### Data set of crystals of space group P2/m with density and mean nearest-neighbour distance

Each row holds one of 10 crystals of space group P2/m, together with its density and mean nearest-neighbour distance. The values come from PET-MAD-S 1.6 calculations run in UPET 0.3.1.

| crystal | density (g/cm³) | mean nearest-neighbour distance (Å) |
|---|---|---|
| Th3B2C3 | 10.010 | 2.044 |
| Zr4SiN3 | 6.478 | 2.310 |
| SiSn3O8 | 6.457 | 1.937 |
| YScGaInN4 | 6.372 | 2.212 |
| Sc3GaIn2N6 | 6.282 | 2.231 |
| V6CN5 | 6.179 | 2.021 |
| ZrTi2N3 | 6.043 | 2.162 |
| SrZn2N2 | 5.523 | 2.080 |
| Ti6CN5 | 5.282 | 2.112 |
| ScAl2GaN4 | 5.033 | 2.061 |

Of all entries, Zr4SiN3 has the largest mean nearest-neighbour distance (2.310 Å) and SiSn3O8 the smallest (1.937 Å). No clear connection between mean nearest-neighbour distance and density can be seen in these data.